For 11 crystals of space group Pm-3m, we calculated the Debye temperature, density, Poisson's ratio and elastic constant C44 with PBE in VASP 6.6.1, and the results are listed in the table.

```
crystal,elastic Debye temperature (K),density (g/cm³),Poisson's ratio,C44 (GPa)
La3AlC,276.64,5.37,0.24,33.7
AlIn3N4,552.43,7.34,0.24,139.6
ZrRu3C,555.85,9.86,0.25,142.6
TlMo3N,436.45,11.35,0.28,96.7
Sc3PbB,407.38,5.69,0.17,58.7
Ba3CdF8,197.16,5.06,0.41,6.0
GaCd3N,163.19,6.94,0.41,13.2
Nb3MoN4,549.04,8.40,0.34,60.3
La3InN,276.55,6.68,0.24,40.2
Zr4CN3,678.59,7.03,0.23,134.0
YGa3N4,577.66,6.40,0.25,132.9
```

In most cases, going to a crystal with a higher density also brings a higher elastic constant C44. TlMo3N and AlIn3N4 run against this: TlMo3N has the higher density (11.35 g/cm³ against 7.34 g/cm³), yet its elastic constant C44 is lower (96.7 GPa against 139.6 GPa).